# Defect formation energy, outward shift of the neighbours and maximum shift of a host atom of point defects in crystals that contain chlorine

The table lists the defect formation energy, outward shift of the neighbours and maximum shift of a host atom of 7 point defects in crystals that contain chlorine, calculated with PBEsol in SIESTA.

```
crystal    crystal structure                                             defect  defect formation energy (eV)  mean outward shift of neighbours (Å)  max. shift of a host atom (Å)
Na3BrCl2               P-6m2                Cl-on-Br antisite, cell of 24 atoms                          −0.4                                 −0.06                            0.1
Li5PCl2                 P2/m         Li vacancy (site 3 of 5), cell of 31 atoms                           1.7                                 −0.15                            1.2
Rb2WCl6                Fm-3m                       Rb vacancy, cell of 35 atoms                           3.2                                  0.01                            0.1
PbCl2               fluorite                       Cl vacancy, cell of 23 atoms                           3.6                                  0.03                            0.1
Li5BrCl4                Immm         Li vacancy (site 3 of 3), cell of 29 atoms                           4.6                                  0.02                            0.1
K4NaCl5                 Immm          K vacancy (site 2 of 2), cell of 29 atoms                           5.5                                  0.15                            0.2
Ti2BrN2Cl                  –  Ti vacancy (site 2 of 2), sheet, cell of 23 atoms                          11.6                                  0.07                            0.2
```

The data show a tendency for the defect formation energy to be higher in crystals whose outward shift of the neighbours is larger. The Cl-on-Br antisite in Na3BrCl2 and the Li vacancy in Li5PCl2 depart from this tendency. The Cl-on-Br antisite in Na3BrCl2 has the larger outward shift of the neighbours (−0.06 Å against −0.15 Å), yet its defect formation energy (−0.4 eV) is lower than that of the Li vacancy in Li5PCl2 (1.7 eV).

Only neutral defects are treated, and their energies are referenced to the pure elements, with which atoms are exchanged.